Sheets that contain zirconium, computed mean nearest-neighbour distance and band gap

The table lists mean nearest-neighbour distance and band gap for 17 sheets that contain zirconium, calculated with rev-vdW-DF2 in CP2K.

```
crystal             form  mean nearest-neighbour distance (Å)  band gap (eV)
ZrSnTe2S2   single layer                                 2.69            0.0
ZrSnTe2Se2  single layer                                 2.78            0.0
ZrHfS4      single layer                                 2.54            1.1
ZrSn2Se5S   single layer                                 2.70            0.2
ZrHfS6      single layer                                 2.34            1.2
ZrMoSe4     single layer                                 2.61            0.0
ZrHf3S8     single layer                                 2.54            1.2
ZrPtP2F2    single layer                                 2.16            0.0
ZrHf3SeS7   single layer                                 2.55            1.0
ZrSnSe2S2   single layer                                 2.64            0.0
ZrSeS       single layer                                 2.62            0.7
ZrTiPTe2    single layer                                 2.67            0.0
ZrS3        single layer                                 2.35            1.2
ZrHfO4          2 layers                                 2.09            4.4
ZrBr            2 layers                                 2.79            0.0
Zr2TeSe2S   single layer                                 2.66            0.0
ZrSnTeS3    single layer                                 2.60            0.0
```

A larger mean nearest-neighbour distance generally goes with a smaller band gap, though not in every case. ZrSeS and ZrPtP2F2 break the pattern. Mean nearest-neighbour distance: 2.62 Å for ZrSeS, 2.16 Å for ZrPtP2F2. Band gap: 0.7 eV for ZrSeS, 0.0 eV for ZrPtP2F2, so the band gap of ZrSeS is larger. Of all entries, ZrBr shows the largest mean nearest-neighbour distance (2.79 Å) and ZrHfO4 the smallest (2.09 Å).